The following table collects band gap and electron affinity for 12 single layers that contain phosphorus. These are calculated values, obtained with r2SCAN using VASP. These calculations start from structures that had been relaxed with PBEsol, not with the method used for the values themselves.

| crystal | band gap (eV) | electron affinity (eV) |
|---|---|---|
| MnPS3 | 0.4 | 5.0 |
| CrPS4 | 1.3 | 4.8 |
| MnFeP2Te6 | 0.2 | 4.5 |
| BP | 1.1 | 4.2 |
| Sb2PICl2 | 1.2 | 4.0 |
| AsP | 0.8 | 3.9 |
| Al3BP4 | 1.8 | 3.7 |
| SbP | 0.4 | 3.7 |
| CdSnP2S6 | 2.1 | 3.7 |
| P2Se3 | 2.1 | 3.6 |
| AlBP2 | 1.9 | 3.5 |
| P2O3 | 4.4 | 2.2 |

Among the crystals in the table, P2O3 has the largest band gap (4.4 eV), and MnFeP2Te6 has the smallest band gap (0.2 eV). There is a tendency in the table for the band gap to be smaller where the electron affinity is larger. We should not read too much into this tendency. For CrPS4 the electron affinity is 4.8 eV and for SbP it is 3.7 eV, so CrPS4 has the larger electron affinity. Its band gap, however, is larger, at 1.3 eV against 0.4 eV.